Computed effective electron mass, band gap and volume per atom of crystals that contain scandium

Calculated effective electron mass, band gap and volume per atom of 10 crystals that contain scandium are collected in the table. All values were obtained with LDA in VASP.

| crystal | electron mass (mₑ) | band gap (eV) | volume per atom (Å³) |
|---|---|---|---|
| YSc2InN4 (Pmm2) | 0.2 | 0.606 | 12.05 |
| ScAl2InN4 (P3m1) | 0.3 | 1.668 | 12.34 |
| ScInN2 (I4_1/amd) | 0.3 | 1.690 | 11.63 |
| YScAlInO6 (R3) | 0.5 | 3.905 | 11.42 |
| LaScO3 (P-6m2) | 0.5 | 1.381 | 17.87 |
| Sc2AlInN4 (Pmm2) | 0.5 | 1.123 | 10.66 |
| La2ScAlO6 (P4/mmm) | 0.6 | 2.816 | 11.64 |
| La2ScGaO6 (P4/mmm) | 0.6 | 2.810 | 12.02 |
| ScBN2 (Pna2_1) | 0.9 | 1.742 | 8.82 |
| Sc2CdS4 (I-4) | 1.3 | 2.172 | 24.50 |

The largest volume per atom in the set belongs to Sc2CdS4, at 24.50 Å³, while ScBN2 has the smallest volume per atom, at 8.82 Å³. Across these crystals, the band gap does not follow the volume per atom in any clear way. Separating the 5 crystals that contain nitrogen from the rest gives a mean volume per atom of 11.10 Å³ for this group and 15.49 Å³ for the remainder. YSc2InN4 and La2ScGaO6 are close in volume per atom (12.05 Å³ versus 12.02 Å³) but differ clearly in band gap (0.606 eV versus 2.810 eV). Densities calculated with LDA are usually slightly too high, because its volumes are slightly smaller than measured. Calculations of this kind do not show whether all of these crystals can be made, and some exist only on paper.